Longitudinal speed of sound, elastic constant C44 and bulk modulus of crystals of space group P-6m2 that contain arsenic

The table lists longitudinal speed of sound, elastic constant C44 and bulk modulus for 17 crystals of space group P-6m2 that contain arsenic. All values were calculated with PET-MAD-S 1.6 in UPET.

```
crystal,longitudinal speed of sound (km/s),C44 (GPa),bulk modulus (GPa)
CsSr2AsI2,2.717,14.3,21.24
RbSr2AsI2,2.925,13.6,22.40
NaSr2AsI2,3.052,4.7,25.60
KSr2AsI2,3.099,13.4,22.77
KSn2AsBr2,3.345,20.5,30.62
Sr2Ag2PbAs,3.347,24.6,44.48
Ba2AuPtAs2,3.408,28.0,58.52
Sr2Ag2BiAs,3.461,23.8,45.05
BaAs,3.479,17.2,34.97
Lu4AsPSe3,3.557,11.5,68.00
Ba2Cu2AsP,4.259,35.4,57.04
Na2Be2SbAs,4.728,15.5,38.20
K2Be2SbAs,4.808,17.7,36.93
Ta2AsP,5.087,161.7,164.02
Ca2Cu2AsP,5.447,42.0,69.18
V2SiAs2S2,5.645,51.5,95.37
Mo2AsP,6.662,147.4,181.73
```

Sorting by the longitudinal speed of sound roughly sorts the crystals by the bulk modulus as well, in the same direction. The tendency does not hold for K2Be2SbAs and Ba2AuPtAs2. K2Be2SbAs has a higher longitudinal speed of sound (4.808 km/s vs. 3.408 km/s). Its bulk modulus is nonetheless lower (36.93 GPa vs. 58.52 GPa). The 5 crystals that contain phosphorus have a mean bulk modulus of 107.99 GPa. The others average 39.68 GPa.